Using Quantum ESPRESSO 7.5 with PBE+D3, the ionisation energy and minimum direct gap were computed for 11 sheets that contain selenium. The table below summarises the results. These calculations were based on structures that had earlier been relaxed with PBE+D3(BJ).

| crystal | form | ionisation energy (eV) | minimum direct gap (eV) |
|---|---|---|---|
| SnSeS | 3 layers | 6.14 | 1.01 |
| SnSe2 | 5 layers | 5.81 | 0.83 |
| GeSn2Se6 | 2 layers | 5.75 | 0.25 |
| InSe | 2 layers | 5.63 | 1.09 |
| Bi2Se3 | 3 layers | 5.50 | 0.40 |
| Bi2Te2Se | single layer | 5.38 | 1.25 |
| BiSbTeSe2 | 3 layers | 5.26 | 0.49 |
| GaSe | 4 layers | 5.18 | 1.13 |
| Sb2TeSe2 | 3 layers | 5.00 | 0.34 |
| Ga2TeSe | 2 layers | 4.97 | 1.11 |
| BiSbTe2Se | 2 layers | 4.88 | 0.50 |

Knowing the minimum direct gap of a crystal in this table gave little indication of its ionisation energy. The 3 crystals that contain antimony had a mean minimum direct gap of 0.44 eV, compared with 0.88 eV for the others.